### Degree of spin polarisation near the Fermi level, density of states near the Fermi level and maximum atomic spin moment across crystals that contain palladium

What the table holds is the degree of spin polarisation near the Fermi level, density of states near the Fermi level and maximum atomic spin moment of 19 crystals that contain palladium, and every value comes from an LDA calculation run in Quantum ESPRESSO. Before any of these calculations, the crystal structures had been relaxed with PBE, which is another method.

| crystal | degree of spin polarisation (%) | DOS within 0.2 eV of the Fermi level (states/eV per atom) | max. spin moment of an atom (μB) |
|---|---|---|---|
| CoPdPt (I4mm) | 62 | 1.023 | 2.053 |
| FePd (R-3m) | 69 | 0.940 | 2.932 |
| MnFePdPt (P4mm) | 74 | 1.214 | 3.731 |
| Mn2Pd (P-3m1) | 17 | 1.394 | 3.279 |
| Ni2PdPt (P2/m) | 71 | 1.675 | 0.862 |
| CoPdPt (P3m1) | 65 | 1.133 | 2.040 |
| Co2Pd (P-3m1) | 61 | 0.902 | 1.833 |
| Co2NiPdPt2 (C2/m) | 59 | 1.128 | 1.971 |
| MnCoPdPt (P4mm) | 16 | 1.487 | 3.033 |
| FeCoPd (P3m1) | 73 | 1.245 | 2.743 |
| Fe2Pd (P-3m1) | 75 | 1.241 | 2.801 |
| Ni2Pd (P-3m1) | 78 | 1.800 | 0.770 |
| MnCoPd3Pt3 (Pmm2) | 39 | 1.342 | 3.769 |
| Co2Pd (I4/mmm) | 63 | 0.927 | 1.808 |
| Sr2PdIrO6 (I4/m) | 10 | 0.650 | 0.687 |
| Mn2PdPt (P4/mmm) | 41 | 0.584 | 3.865 |
| FeCoPd (I4mm) | 68 | 0.922 | 2.795 |
| Ni3Pd (Pmmm) | 81 | 1.766 | 0.758 |
| LiFePd2O4 (C2/m) | 23 | 0.503 | 1.783 |

Nothing in the table has a maximum atomic spin moment above that of Mn2PdPt, 3.865 μB, or below that of Sr2PdIrO6, 0.687 μB. Sorting these crystals by maximum atomic spin moment tells us nothing clear about their degree of spin polarisation near the Fermi level. Similar maximum atomic spin moment doesn't mean similar degree of spin polarisation near the Fermi level, as MnFePdPt (3.731 μB) and MnCoPd3Pt3 (3.769 μB) show with a degree of spin polarisation near the Fermi level of 74 % and 39 % respectively.